How crystals that contain chlorine compare in electronic permittivity, band gap and effective electron mass

What follows are the calculated electronic permittivity, band gap and effective electron mass of 8 crystals that contain chlorine. The method was r2SCAN, and the program was the unnamed code. The crystal structures were relaxed beforehand with PBEsol.

```
crystal             electronic relative permittivity  band gap (eV)  electron mass (mₑ)
NaAgCl2 (P4/mmm)                               3.531            1.9                 0.3
NaAgCl2 (Pmmm)                                 3.359            2.5                 0.4
NaLiAg2Cl4 (Pmm2)                              3.475            2.6                 0.4
NaAgCl2 (Pmmn)                                 3.329            2.8                 0.4
Li4AgBr2Cl3 (Immm)                             3.339            3.6                 0.5
Pb2ClF3 (R3m)                                  3.423            4.4                 0.8
Ba2ClF3 (R3m)                                  2.389            6.6                 0.5
Ca2ClF3 (R3m)                                  2.396            6.7                 0.6
```

In most cases, the crystals with the larger effective electron mass also show the larger band gap. Pb2ClF3 and Ba2ClF3 go against this tendency. Pb2ClF3 has the larger effective electron mass, 0.8 mₑ against 0.5 mₑ. Yet its band gap is smaller, 4.4 eV against 6.6 eV. On average, the effective electron mass is 0.6 mₑ for the 3 crystals that contain fluorine. For the rest, it is 0.4 mₑ.